### Outward shift of the neighbours and maximum shift of a host atom of silver vacancies

The table lists the outward shift of the neighbours and maximum shift of a host atom of 11 silver vacancies. All values were calculated with EAM in LAMMPS 22 Jul 2025.

| crystal | crystal structure | defect | mean outward shift of neighbours (Å) | max. shift of a host atom (Å) |
|---|---|---|---|---|
| Ag2AuPd | Pmm2 | Ag vacancy (next to 6 Ag, 4 Au and 2 Pd), cell of 31 atoms | -0.04 | 0.07 |
| Ag5Au3 | P-6m2 | Ag vacancy (site 2 of 3), cell of 23 atoms | -0.04 | 0.06 |
| Ag3Au | P-6m2 | Ag vacancy (next to 9 Ag and 3 Au), cell of 35 atoms | -0.03 | 0.04 |
| AlAg | Pmmn | Ag vacancy, −1.2% biaxial strain in the (010) plane, cell of 31 atoms | -0.07 | 0.11 |
| Al6Ag | C2/m | Ag vacancy, cell of 27 atoms | -0.08 | 0.10 |
| AgAu7 | Fm-3m | Ag vacancy, cell of 31 atoms | -0.05 | 0.05 |
| Ag | R-3m | Ag vacancy (site 1 of 2), cell of 26 atoms | -0.01 | 0.01 |
| Ag3Au5 | I4/mmm | Ag vacancy (next to 4 Ag and 8 Au), cell of 31 atoms | -0.05 | 0.09 |
| Ag7Au | Pmm2 | Ag vacancy (site 1 of 7), cell of 31 atoms | -0.04 | 0.07 |
| Al3Ag | Cu3Au type | Ag vacancy, cell of 31 atoms | -0.07 | 0.07 |
| Ag3Pd | Cu3Au type | Ag vacancy, cell of 31 atoms | -0.04 | 0.07 |

A larger maximum shift of a host atom usually means a smaller outward shift of the neighbours in this table. The link is a tendency, not an exact one. The Ag vacancy in Ag2AuPd and the Ag vacancy in AgAu7 do not fit the tendency. The Ag vacancy in Ag2AuPd has a larger maximum shift of a host atom (0.07 Å, against 0.05 Å for the Ag vacancy in AgAu7). Its outward shift of the neighbours is larger all the same (-0.04 Å, against -0.05 Å). The Ag vacancy in Ag3Au5 and the Ag vacancy in Al3Ag give another counterexample. Here the Ag vacancy in Ag3Au5 has a larger maximum shift of a host atom than the Ag vacancy in Al3Ag, at 0.09 Å versus 0.07 Å. But the outward shift of the neighbours of the Ag vacancy in Ag3Au5 is larger, at -0.05 Å versus -0.07 Å. The largest maximum shift of a host atom in the table is that of the Ag vacancy in AlAg. The smallest is that of the Ag vacancy in Ag.